**Crystals that contain gallium: density of states near the Fermi level, volume per atom, density and formation energy**

The table lists the density of states near the Fermi level, volume per atom, density and formation energy of 10 crystals that contain gallium, calculated with PBE+D3(BJ) in Quantum ESPRESSO.

\begin{tabular}{lrrrrr}
\hline
crystal & structure & DOS within 0.2 eV of the Fermi level (states/eV per atom) & volume per atom (Å³) & density (g/cm³) & formation energy (eV/atom) \\
\hline
Ga2SeS2 & P-3m1 & 0.388 & 22.48 & 4.17 & -0.4466 \\
GaSbTe3 & R3m & 0.337 & 28.42 & 6.71 & -0.1444 \\
GaAgSeS & Amm2 & 0.213 & 20.16 & 5.94 & -0.2823 \\
GaInO2 & P4mm & 0.426 & 15.26 & 5.89 & -1.0359 \\
GaSbAs2 & P3m1 & 0.164 & 27.82 & 5.09 & 0.0638 \\
GaCuSb2Te5 & P3m1 & 0.295 & 26.80 & 6.99 & -0.0997 \\
GaSe & P6\_3/mmc & 0.329 & 24.55 & 5.03 & -0.5590 \\
GaSe & NiAs type & 0.287 & 20.59 & 6.00 & -0.3853 \\
GaHgO2 & P4mm & 0.370 & 14.81 & 8.47 & -0.5989 \\
GaCuO2 & P4mm & 0.358 & 12.12 & 5.66 & -0.7160 \\
\hline
\end{tabular}

The formation energy ranges from −1.0359 eV/atom for GaInO2 to 0.0638 eV/atom for GaSbAs2. Crystals with a larger volume per atom mostly have a higher formation energy as well.

One exception is GaSe (P6_3/mmc). Its volume per atom is larger than that of GaAgSeS, 24.55 Å³ against 20.16 Å³, but its formation energy is lower, −0.5590 eV/atom against −0.2823 eV/atom. The 3 crystals that contain oxygen have a mean formation energy of −0.7836 eV/atom, the others one of −0.2648 eV/atom.